Crystals that contain silicon: formation energy and effective electron mass

For 14 crystals that contain silicon, the formation energy and effective electron mass were calculated with r2SCAN+rVV10 in VASP, and the results are collected in the table.

| crystal | structure | formation energy (eV/atom) | electron mass (mₑ) |
|---|---|---|---|
| MgSiO3 | R-3 | -3.07 | 0.403 |
| TiSiC2 | P-4m2 | -0.18 | 0.518 |
| SiSnC2 | P-4m2 | 0.27 | 0.297 |
| Mg2TiSiO6 | R3 | -3.17 | 2.452 |
| TaCoSi | half-Heusler | -0.62 | 1.485 |
| SiPbTeC | R3m | 0.58 | 0.277 |
| Mg2SiGeAs4 | I-4 | -0.38 | 0.518 |
| ZrSiC2 | P6_3mc | -0.10 | 0.490 |
| Mg2SiSnO6 | R3 | -2.73 | 0.404 |
| SiPbC2 | P-4m2 | 0.68 | 0.283 |
| ScInSi2O7 | C2 | -3.06 | 0.537 |
| GeSiC2 | P-4m2 | -0.03 | 0.298 |
| HfSiC2 | P6_3mc | -0.16 | 0.534 |
| CrSiS3 | R-3 | -0.89 | 0.679 |

Among these crystals, the formation energy is highest for SiPbC2 and lowest for Mg2TiSiO6, at 0.68 eV/atom and -3.17 eV/atom respectively. As a rule, a larger effective electron mass goes with a lower formation energy, though the pattern is not strict. The trend does not hold everywhere. Compared with MgSiO3, HfSiC2 has a larger effective electron mass (0.534 mₑ against 0.403 mₑ), but its formation energy is higher (-0.16 eV/atom against -3.07 eV/atom). TiSiC2 and Mg2SiSnO6 also go against the trend. TiSiC2 has the larger effective electron mass of the two, 0.518 mₑ against 0.404 mₑ, and still its formation energy is higher, with -0.18 eV/atom for TiSiC2 and -2.73 eV/atom for Mg2SiSnO6. ScInSi2O7 and HfSiC2 have nearly the same effective electron mass (0.537 mₑ and 0.534 mₑ) but clearly different values of the formation energy: -3.06 eV/atom and -0.16 eV/atom. These calculations say nothing about whether each crystal can be made, and some of the crystals exist only on paper.